## Table of elastic constant C44, Poisson's ratio and longitudinal speed of sound for crystals of space group Pm-3m

Here you find 7 crystals of space group Pm-3m with their elastic constant C44, Poisson's ratio and longitudinal speed of sound, each calculated with PBE in VASP 6.6.1.

| crystal | C44 (GPa) | Poisson's ratio | longitudinal speed of sound (km/s) |
|---|---|---|---|
| Ti4CN3 | 183.1 | 0.1994 | 10.2 |
| ScRh3B | 76.1 | 0.2864 | 6.2 |
| YIn3N4 | 110.5 | 0.2411 | 6.1 |
| Sc3TlB | 49.5 | 0.2120 | 5.2 |
| Mn4P | 16.4 | 0.3119 | 4.8 |
| Eu3CdO4 | 44.3 | 0.2826 | 4.4 |
| La3InN | 40.2 | 0.2360 | 4.3 |

The elastic constant C44 ranges from 16.4 GPa for Mn4P up to 183.1 GPa for Ti4CN3. You can see a tendency for the elastic constant C44 to be higher where the longitudinal speed of sound is higher.

ScRh3B does not fit this tendency: its longitudinal speed of sound is higher than that of YIn3N4 (6.2 km/s against 6.1 km/s), yet its elastic constant C44 is lower, 76.1 GPa against 110.5 GPa. Averaged over the 3 crystals that contain nitrogen, the elastic constant C44 comes to 111.3 GPa. The other crystals give a mean of 46.6 GPa.